Crystals that contain arsenic and their computed band gaps

For 13 crystals that contain arsenic I ran PBE+D3(BJ) calculations in VASP. The table shows the resulting band gaps. The crystal structures come from a prior PBE relaxation. The mean atomic mass column comes straight from the chemical formula, not from the calculations.

```
crystal	band gap (eV)	mean atomic mass (u)
Zn4SbAs (P4mm)	0.0	76.4
AlIn3As2P2 (Pmm2)	0.4	72.9
AlIn3As2P2 (Amm2)	0.4	72.9
Ga2In3As2P3 (Cm)	0.2	72.7
In2BAs2P (I-4m2)	0.0	70.2
AlGa7As8 (Cm)	0.3	69.7
CuAgAs2S2 (Pmn2_1)	0.0	64.2
Mg2Ge2As3P (C2)	0.8	56.2
Al3Ga2As3P2 (Imm2)	1.4	50.7
AlBAs2 (R3m)	0.4	46.9
Mg2Ge2AsP3 (C2)	1.3	45.2
AlAsO4 (P3_121)	3.7	27.7
Li3As (Fm-3m)	1.2	23.9
```

In general, the band gap goes down as the mean atomic mass goes up. Where the mean atomic mass is higher, the band gap tends to be smaller. I'd point to AlIn3As2P2 (Pmm2) and CuAgAs2S2 as one exception. The mean atomic mass is 72.9 u for AlIn3As2P2 (Pmm2) and 64.2 u for CuAgAs2S2, while the band gap is 0.4 eV for AlIn3As2P2 (Pmm2) and 0.0 eV for CuAgAs2S2, so the band gap of AlIn3As2P2 (Pmm2) is larger despite its higher mean atomic mass.